## Band gap, effective electron mass and volume per atom: values for crystals that contain bismuth

For each of 9 crystals that contain bismuth, the table records the band gap, effective electron mass and volume per atom as calculated with r2SCAN in VASP 6.6.1.

<table>
<tr><th>crystal</th><th>band gap (eV)</th><th>electron mass (mₑ)</th><th>volume per atom (Å³)</th></tr>
<tr><td>ScBiO3 (P-3m1)</td><td>2.2</td><td>0.56</td><td>13.268</td></tr>
<tr><td>LaSc3Bi2O9 (Cm)</td><td>2.7</td><td>1.00</td><td>13.758</td></tr>
<tr><td>La3In4BiO12 (Pm)</td><td>3.5</td><td>1.10</td><td>14.049</td></tr>
<tr><td>YBiO3 (P3m1)</td><td>3.0</td><td>0.55</td><td>14.573</td></tr>
<tr><td>Y3BiSe2O4 (Amm2)</td><td>2.2</td><td>0.93</td><td>17.825</td></tr>
<tr><td>AgAu3Bi4O8 (Imm2)</td><td>1.5</td><td>0.37</td><td>18.024</td></tr>
<tr><td>NaLi2LaBi2 (P-3m1)</td><td>0.5</td><td>0.43</td><td>25.898</td></tr>
<tr><td>TlBiSe2 (R-3m)</td><td>0.5</td><td>0.13</td><td>30.165</td></tr>
<tr><td>Bi5Sb3Te12 (Pm)</td><td>0.7</td><td>0.28</td><td>36.470</td></tr>
</table>

- Crystals with a larger effective electron mass tend to have a larger band gap as well, although the relation is not strict.
- The tendency does not hold for Y3BiSe2O4 and YBiO3. With an effective electron mass of 0.93 mₑ, Y3BiSe2O4 exceeds YBiO3 (0.55 mₑ), while its band gap of 2.2 eV is smaller than the 3.0 eV of YBiO3.
- Among the entries, 6 crystals contain oxygen. Their mean band gap is 2.5 eV, while that of the others is 0.6 eV.